**Results for crystals of space group P6_3/mmc that contain carbon: transverse speed of sound, mean nearest-neighbour distance and longitudinal speed of sound**

The table lists the transverse speed of sound, mean nearest-neighbour distance and longitudinal speed of sound of 15 crystals of space group P6_3/mmc that contain carbon, calculated with PET-OMAD-S in UPET.

\begin{tabular}{lrrr}
\hline
crystal & transverse speed of sound (km/s) & mean nearest-neighbour distance (Å) & longitudinal speed of sound (km/s) \\
\hline
Sn2CS & 2.77 & 2.5317 & 4.9 \\
Ta3SiC2 & 2.89 & 2.2677 & 5.4 \\
SiGe3C2 & 3.15 & 2.2339 & 5.5 \\
Ta2PC & 3.26 & 2.2932 & 5.7 \\
LiGaC & 3.37 & 2.1981 & 6.0 \\
Nb2AsC & 3.82 & 2.3248 & 6.7 \\
AlMo3C2 & 3.64 & 2.2171 & 6.7 \\
Ta2Al3C4 & 4.21 & 2.0509 & 7.0 \\
V4InC3 & 4.23 & 2.1300 & 7.3 \\
LiAlC & 4.68 & 2.1823 & 8.0 \\
Ti3SiC2 & 5.35 & 2.1900 & 8.8 \\
TiAl3C3 & 5.88 & 2.0302 & 9.7 \\
Ti3Al3C5 & 6.00 & 2.0461 & 9.9 \\
Ti2Al3C4 & 6.03 & 2.0366 & 10.0 \\
C & 11.79 & 1.5352 & 17.5 \\
\hline
\end{tabular}

The mean nearest-neighbour distance tended to be smaller where the longitudinal speed of sound was higher, with some exceptions. Compared with SiGe3C2, Nb2AsC had a higher longitudinal speed of sound (6.7 km/s against 5.5 km/s) but a larger mean nearest-neighbour distance (2.3248 Å against 2.2339 Å), contrary to the trend.

An additional deviation was observed between Ti3SiC2 and Ta2Al3C4. Compared with Ta2Al3C4, Ti3SiC2 showed a higher longitudinal speed of sound (8.8 km/s against 7.0 km/s), while its mean nearest-neighbour distance was larger (2.1900 Å against 2.0509 Å). The mean nearest-neighbour distance ranged from 1.5352 Å for C to 2.5317 Å for Sn2CS.